Calculations with LAK in VASP were carried out for 9 crystals of two elements, and the resulting density, volume per atom and formation energy are collected below. Mean atomic masses are given for reference and were obtained from the formulae, not from the calculations.

```
crystal  structure  density (g/cm³)  mean atomic mass (u)  volume per atom (Å³)  formation energy (eV/atom)
AlP       wurtzite            2.317                  29.0                 20.77                       -0.75
LiF      rock salt            2.710                  13.0                  7.95                       -3.26
AlP      NiAs type            3.021                  29.0                 15.93                       -0.35
GeSn         I-4m2            6.433                  95.7                 24.70                        0.43
Al3Ru2      I4/mmm            6.801                  56.6                 13.82                       -0.81
CoSn     NiAs type            8.392                  88.8                 17.58                        0.43
MoAs     NiAs type            8.534                  85.4                 16.62                       -0.17
WSb2          Pnnm            9.920                 142.5                 23.85                        0.52
AgW      CsCl type           14.230                 145.9                 17.02                        1.50
```

On the whole, the volume per atom is larger where the formation energy is higher, although the tendency is not strict. One departure from this is found for AgW compared with GeSn. The formation energy is higher for AgW (1.50 eV/atom against 0.43 eV/atom), but the volume per atom is smaller (17.02 Å³ against 24.70 Å³).